## Elemental crystals: degree of spin polarisation near the Fermi level and density of states near the Fermi level

The following 6 elemental crystals are listed with their degree of spin polarisation near the Fermi level and density of states near the Fermi level, as calculated with PBEsol in the program FLEUR. The crystal structures had been relaxed with LDA before these calculations.

| crystal | structure | degree of spin polarisation (%) | DOS within 0.2 eV of the Fermi level (states/eV per atom) |
|---|---|---|---|
| Gd | hcp | 21 | 1.736 |
| Ni | Fd-3m | 61 | 1.990 |
| Co | Fd-3m | 64 | 1.223 |
| Co | fcc | 72 | 1.103 |
| Ni | fcc | 79 | 1.565 |
| Sm | hcp | 85 | 7.721 |

The degree of spin polarisation near the Fermi level does not follow the density of states near the Fermi level in any clear way for these crystals.